### Films with (11-20) faces that contain oxygen: electron affinity, minimum direct gap and ionisation energy

The table below lists the electron affinity, minimum direct gap and ionisation energy of 7 films with (11-20) faces that contain oxygen, calculated with PBEsol in SIESTA. Structural relaxation was done separately, with PBE, prior to the calculations reported here.

```
crystal          crystal structure    film  electron affinity (eV)  minimum direct gap (eV)  ionisation energy (eV)
WO3(11-20)                  P6/mmm   8.7 Å                   6.266                     0.69                     6.8
AlGaO3(11-20)                  R-3   9.9 Å                   4.989                     2.10                     7.1
ScZnInO4(11-20)                R3m   6.9 Å                   3.654                     1.77                     5.4
MgZnO2(11-20)                  R3m   9.8 Å                   3.411                     2.01                     5.3
ScAlO3(11-20)                  R3c   7.7 Å                   2.947                     3.64                     6.6
KBrO3(11-20)                   R3m  18.1 Å                   2.371                     3.96                     6.3
RbLuSO(11-20)                  R3m   3.7 Å                   1.597                     2.98                     4.6
```

On the whole, the electron affinity runs against the minimum direct gap. Where the minimum direct gap is larger, the electron affinity is usually smaller. Among the crystals that break the pattern are AlGaO3(11-20) and ScZnInO4(11-20), where a larger minimum direct gap for AlGaO3(11-20) (2.10 eV against 1.77 eV) goes with a larger electron affinity (4.989 eV against 3.654 eV). The largest minimum direct gap in the set belongs to KBrO3(11-20) (3.96 eV), and the smallest belongs to WO3(11-20) (0.69 eV).